The table lists the density of states near the Fermi level, surface energy and work function of 10 films that contain zirconium. All values were calculated with PBEsol in Quantum ESPRESSO.

| crystal | crystal structure | film | DOS within 0.2 eV of the Fermi level (states/eV per atom) | surface energy (J/m²) | work function (eV) |
|---|---|---|---|---|---|
| Zr2NbC2N(10-10) | P-3m1 | 11.2 Å | 0.37 | 3.57 | 3.7 |
| ZrRu2(10-10) | P6_3/mmc | 4.4 Å | 1.44 | 2.69 | 3.9 |
| ZrTaSi4(110) | F222 | 8.5 Å | 0.50 | 2.54 | 4.2 |
| ZrTiSi2(010) | Pmc2_1 | 10.3 Å | 0.72 | 2.53 | 3.8 |
| Zr2SeC(11-20) | R-3m | 6.9 Å | 0.53 | 2.06 | 3.5 |
| ZrAl3(100) | I4/mmm | 10.0 Å | 0.43 | 1.87 | 4.3 |
| ZrHf(10-10) | R-3m | 5.4 Å | 1.31 | 1.75 | 3.9 |
| ZrHfN2(110) | P4/mmm | 6.8 Å | 0.36 | 1.63 | 2.3 |
| ZrPtGe2(100) | Pmn2_1 | 6.1 Å | 0.50 | 1.34 | 4.4 |
| ZrAlC2(110) | P4/mmm | 6.8 Å | 0.58 | 1.30 | 4.3 |

The density of states near the Fermi level spans from 0.36 states/eV per atom for ZrHfN2(110) to 1.44 states/eV per atom for ZrRu2(10-10). Sorting by density of states near the Fermi level does not sort the work function in any clear way.